**Table of density and mean nearest-neighbour distance for crystals that contain germanium**

The data cover 10 crystals that contain germanium. Their density and mean nearest-neighbour distance were computed in VASP at the RPBE level. The mean atomic mass is not a result of the calculations. It follows from the formula. RPBE tends to overestimate volumes slightly. Densities from RPBE are correspondingly slightly low.

```json
[
  {"crystal": "Ge2B13", "structure": "R-3m", "density (g/cm³)": 3.32, "mean nearest-neighbour distance (Å)": 1.81, "mean atomic mass (u)": 19.05},
  {"crystal": "Si11Ge", "structure": "Cm", "density (g/cm³)": 2.51, "mean nearest-neighbour distance (Å)": 2.38, "mean atomic mass (u)": 31.80},
  {"crystal": "BeGeP2", "structure": "I-42d", "density (g/cm³)": 3.29, "mean nearest-neighbour distance (Å)": 2.24, "mean atomic mass (u)": 35.90},
  {"crystal": "Si3Ge", "structure": "R-3", "density (g/cm³)": 3.35, "mean nearest-neighbour distance (Å)": 2.39, "mean atomic mass (u)": 39.22},
  {"crystal": "ZrTi2VSi2Ge2", "structure": "Pmm2", "density (g/cm³)": 5.63, "mean nearest-neighbour distance (Å)": 2.60, "mean atomic mass (u)": 54.92},
  {"crystal": "ZrTi2VSi2Ge2", "structure": "Pmmm", "density (g/cm³)": 5.64, "mean nearest-neighbour distance (Å)": 2.62, "mean atomic mass (u)": 54.92},
  {"crystal": "SiGe3", "structure": "P-3m1", "density (g/cm³)": 4.33, "mean nearest-neighbour distance (Å)": 2.47, "mean atomic mass (u)": 61.49},
  {"crystal": "Pd2SiGe", "structure": "Pmn2_1", "density (g/cm³)": 8.07, "mean nearest-neighbour distance (Å)": 2.52, "mean atomic mass (u)": 78.39},
  {"crystal": "TiVWGe6", "structure": "P2", "density (g/cm³)": 8.40, "mean nearest-neighbour distance (Å)": 2.65, "mean atomic mass (u)": 79.83},
  {"crystal": "Ta2NbGe6", "structure": "C222", "density (g/cm³)": 9.78, "mean nearest-neighbour distance (Å)": 2.70, "mean atomic mass (u)": 98.95}
]
```

- In most cases, the crystal with the higher density also has the larger mean nearest-neighbour distance. Some pairs break this pattern.
- Against the trend, the mean nearest-neighbour distance of Ge2B13 is smaller than that of Si11Ge, at 1.81 Å against 2.38 Å. This holds although the density of Ge2B13 is higher, at 3.32 g/cm³ against 2.51 g/cm³.
- The density is almost equal for Ge2B13 (3.32 g/cm³) and Si3Ge (3.35 g/cm³). The mean nearest-neighbour distance is 1.81 Å for Ge2B13 and 2.39 Å for Si3Ge.
- The largest value of the mean nearest-neighbour distance is 2.70 Å, for Ta2NbGe6. The smallest is 1.81 Å, for Ge2B13.